Crystals of space group R3m that contain carbon: calculated quasiparticle mass enhancement and maximum lasting d-shell moment

For 13 crystals of space group R3m that contain carbon I calculated the quasiparticle mass enhancement and maximum lasting d-shell moment with PBEsol+DMFT in w2dynamics. The results are in the table that follows. I did not relax the structures in this step. They had been relaxed with r2SCAN beforehand. DMFT describes the paramagnet at 600 K. Mean atomic mass is fixed by the formula, so it is not a result of these calculations.

\begin{tabular}{lrrr}
\hline
crystal & mass enhancement & max. lasting moment of a d shell (μB) & mean atomic mass (u) \\
\hline
TiVCN & 1.254 & 0.188 & 31 \\
NbSiC2 & 1.059 & 0.066 & 36 \\
TaMoCN & 1.121 & 0.126 & 76 \\
TaNbCN & 1.048 & 0.046 & 75 \\
ZrTiCN & 1.079 & 0.039 & 41 \\
TiTaCN & 1.079 & 0.062 & 64 \\
TiWSiC & 1.066 & 0.117 & 68 \\
MoSiC2 & 1.153 & 0.168 & 37 \\
ZrNbCN & 1.058 & 0.077 & 53 \\
Nb2GaC & 1.077 & 0.074 & 67 \\
GaMo2C & 1.101 & 0.089 & 68 \\
Zr2Ti2CN3 & 1.105 & 0.114 & 42 \\
VSiC2 & 1.196 & 0.205 & 26 \\
\hline
\end{tabular}

Of all entries, VSiC2 shows the largest maximum lasting d-shell moment (0.205 μB), while ZrTiCN shows the smallest maximum lasting d-shell moment (0.039 μB). Maximum lasting d-shell moment and quasiparticle mass enhancement broadly move together. Most crystals with a larger maximum lasting d-shell moment also have a larger quasiparticle mass enhancement.

An example against the trend: ZrNbCN has a larger maximum lasting d-shell moment than ZrTiCN, 0.077 μB compared with 0.039 μB, and still a smaller quasiparticle mass enhancement, 1.058 compared with 1.079. TiWSiC and TiTaCN are a second exception: TiWSiC has the larger maximum lasting d-shell moment (0.117 μB against 0.062 μB), yet its quasiparticle mass enhancement of 1.066 is smaller than the 1.079 of TiTaCN. Averaged over the 4 crystals that contain niobium, the maximum lasting d-shell moment is 0.066 μB, against 0.123 μB for the rest.